For 9 crystals of space group P-3m1, the density, formation energy and volume per atom were calculated with LDA in Quantum ESPRESSO. The results are given in the following table. Unlike the other columns, the mean atomic mass derives from the chemical formula alone.

| crystal | density (g/cm³) | formation energy (eV/atom) | mean atomic mass (u) | volume per atom (Å³) |
|---|---|---|---|---|
| YSc5N6 | 4.848 | -2.2849 | 33.1 | 11.4 |
| TaMo2 | 13.189 | -0.1254 | 124.3 | 15.6 |
| Zr2HfN3 | 9.752 | -2.1985 | 67.2 | 11.4 |
| Sc3Ni2Pt | 8.022 | -0.7733 | 74.6 | 15.4 |
| Cu3Pt2 | 13.468 | 0.1697 | 116.2 | 14.3 |
| HfMoN2 | 11.999 | -1.2780 | 75.6 | 10.5 |
| TaCrWC | 14.168 | 0.0637 | 107.2 | 12.6 |
| WMo3N4 | 11.339 | -0.8129 | 66.0 | 9.7 |
| Al3NiRu2 | 7.650 | -0.7129 | 57.0 | 12.4 |

In general, crystals with a higher formation energy also have a larger volume per atom, although the relation is not strict. This does not hold for WMo3N4 and YSc5N6. The formation energy is -0.8129 eV/atom for WMo3N4 and -2.2849 eV/atom for YSc5N6, whereas the volume per atom is 9.7 Å³ for WMo3N4 and 11.4 Å³ for YSc5N6, so that the volume per atom of WMo3N4 is smaller. The largest volume per atom in the table belongs to TaMo2 (15.6 Å³). The smallest belongs to WMo3N4 (9.7 Å³).